**Calculated mean nearest-neighbour distance and ionisation energy for films with (11-20) faces**

Mean nearest-neighbour distance and ionisation energy of 6 films with (11-20) faces, from RPBE calculations in SIESTA.

\begin{tabular}{lrrrr}
\hline
crystal & crystal structure & film & mean nearest-neighbour distance (Å) & ionisation energy (eV) \\
\hline
GaAlP2(11-20) & R3m & 3.9 Å & 2.3345 & 5.68 \\
InBP2(11-20) & R3m & 3.7 Å & 2.0816 & 5.18 \\
MgSnAs2(11-20) & R3m & 4.3 Å & 2.6023 & 5.18 \\
Al2PN(11-20) & R3m & 5.2 Å & 1.9957 & 5.04 \\
Si2Pb(11-20) & P3m1 & 4.2 Å & 2.5314 & 4.72 \\
CsLaNF(11-20) & R3m & 3.9 Å & 2.4582 & 1.59 \\
\hline
\end{tabular}

- GaAlP2(11-20) has the highest ionisation energy (5.68 eV), and CsLaNF(11-20) has the lowest ionisation energy (1.59 eV).
- Here, knowing mean nearest-neighbour distance says little about ionisation energy.
- Averaged over the 3 crystals that contain phosphorus, ionisation energy is 5.30 eV. The remaining crystals average 3.83 eV.